Computed values for films with (010) faces: mean nearest-neighbour distance and surface energy

The table below gives the mean nearest-neighbour distance and surface energy of 11 films with (010) faces, calculated with PET-OMat-S+D3(BJ) in UPET.

| crystal | crystal structure | film | mean nearest-neighbour distance (Å) | surface energy (J/m²) |
|---|---|---|---|---|
| MgSiN2(010) | Pna2_1 | 6.5 Å | 1.78 | 2.41 |
| Al2BAs3(010) | Imm2 | 5.7 Å | 2.25 | 1.21 |
| Al2GaAs3(010) | Imm2 | 18.1 Å | 2.45 | 0.98 |
| CaMgSi(010) | Pnma | 4.4 Å | 2.71 | 1.12 |
| CsRbSiI5Br(010) | Imm2 | 4.0 Å | 2.88 | 0.17 |
| AlGaInP3(010) | Cm | 4.0 Å | 2.35 | 0.82 |
| LaAsTe(010) | Pnma | 8.3 Å | 2.81 | 1.09 |
| Mg4TeSe3(010) | Cm | 8.6 Å | 2.55 | 0.52 |
| AlB2AsP2(010) | Imm2 | 6.9 Å | 2.05 | 1.32 |
| In2CuAuO4(010) | C2/m | 5.0 Å | 1.97 | 1.14 |
| AlGaB2N4(010) | Cm | 5.7 Å | 1.59 | 1.55 |

The mean nearest-neighbour distances and surface energies broadly run in opposite directions: crystals with a larger mean nearest-neighbour distance mostly show a lower surface energy. Compare CaMgSi(010) with AlGaInP3(010): the mean nearest-neighbour distance is 2.71 Å for CaMgSi(010) and 2.35 Å for AlGaInP3(010), so larger for CaMgSi(010), whereas the surface energy of CaMgSi(010), 1.12 J/m², is higher than that of AlGaInP3(010), 0.82 J/m². The largest mean nearest-neighbour distance in the table belongs to CsRbSiI5Br(010), at 2.88 Å, and the smallest to AlGaB2N4(010), at 1.59 Å.